Listed here are 8 point defects in crystals that contain silicon with their maximum atomic spin moment, change in volume per atom, maximum gap near the Fermi level and distance to the site's neighbours, as calculated with r2SCAN in GPAW 26.7.0.

```
crystal	crystal structure	defect	max. spin moment of an atom (μB)	change in volume (%)	max. gap near the Fermi level (eV)	mean distance to neighbours (Å)
SiC	wurtzite	V-doped, cell of 36 atoms	0.953	0.976	1.27	1.97
Si3N4	I-43d	C-doped, cell of 28 atoms	0.246	1.218	2.46	1.82
SiO2	rutile	6.25% H	0.225	2.025	4.20	1.85
Si2GeN4	Imma	C-doped, cell of 28 atoms	0.197	1.170	0.98	1.95
Si4SnC5	P3m1	Bi-doped, cell of 40 atoms	0.186	1.319	0.32	2.24
Si3Ge3N8	R3	Sb-doped, cell of 28 atoms	0.179	3.225	1.47	2.04
Zr3Si3N8	R3	Ge-doped, cell of 28 atoms	0.095	4.783	0.68	2.39
HfSiC2	R3m	7.14% P, +2.25% biaxial strain in the (0001) plane	0.051	2.338	0.81	2.38
```

On the whole, the maximum atomic spin moment is smaller where the change in volume per atom is larger. The maximum atomic spin moment of C-doped Si3N4 is larger than that of C-doped Si2GeN4 (0.246 μB against 0.197 μB), even though C-doped Si3N4 has the larger change in volume per atom (1.218 % against 1.170 %). Of the crystals listed, V-doped SiC has the largest maximum atomic spin moment, 0.953 μB, and HfSiC2 with 7.14% P the smallest, 0.051 μB.